# Mean nearest-neighbour distance, formation energy and density of crystals that contain antimony

Calculated with r2SCAN+rVV10 in VASP: mean nearest-neighbour distance, formation energy and density of 6 crystals that contain antimony. The mean atomic mass is not a calculated result. It follows from the formula.

```
crystal     structure  mean nearest-neighbour distance (Å)  mean atomic mass (u)  formation energy (eV/atom)  density (g/cm³)
Al3B3Sb2N4       P3m1                               1.8226                    34                      −0.353            4.599
AlBSbAs          Pmm2                               2.2935                    59                       0.105            4.702
Ge2BiSbS5         R3m                               2.6217                    71                      −0.283            5.032
InB2Sb3          Fmm2                               2.2437                    84                       0.715            5.351
ScGe2SbTe5        R3m                               2.8732                   106                      −0.433            5.876
CeRu4Sb12        Im-3                               2.6633                   118                      −0.391            8.301
```

Sorting by mean nearest-neighbour distance brings out an inverse trend. A larger mean nearest-neighbour distance generally means a lower formation energy. Against the trend, AlBSbAs has a larger mean nearest-neighbour distance than Al3B3Sb2N4, 2.2935 Å against 1.8226 Å, and a formation energy that is higher, 0.105 eV/atom against −0.353 eV/atom. Split the table into the 3 crystals that contain boron and the rest. The mean formation energy is 0.156 eV/atom in the first group and −0.369 eV/atom in the second.